### Crystals of space group I4/mmm that contain palladium compared by density, lattice parameter c and Fermi velocity

The table below holds calculated values of density, lattice parameter c and Fermi velocity for 6 crystals of space group I4/mmm that contain palladium. All of them come from optB88-vdW runs in SIESTA.

| crystal | density (g/cm³) | c (Å) | mean Fermi velocity (×10⁵ m/s) |
|---|---|---|---|
| Ti2Pd | 7.0 | 9.97 | 3.96 |
| PdPb2 | 11.3 | 12.91 | 7.34 |
| PdSn2 | 8.2 | 12.70 | 7.85 |
| PdBi2 | 11.2 | 13.07 | 8.45 |
| Cd2Pd | 9.8 | 10.21 | 10.19 |
| In2Pd | 8.9 | 9.01 | 11.09 |

In2Pd shows the smallest lattice parameter c, 9.01 Å, and PdBi2 the largest, 13.07 Å. A larger lattice parameter c tends to go with a higher density. Ti2Pd breaks the pattern relative to In2Pd. Its lattice parameter c is larger (9.97 Å against 9.01 Å), and still its density is lower (7.0 g/cm³ against 8.9 g/cm³).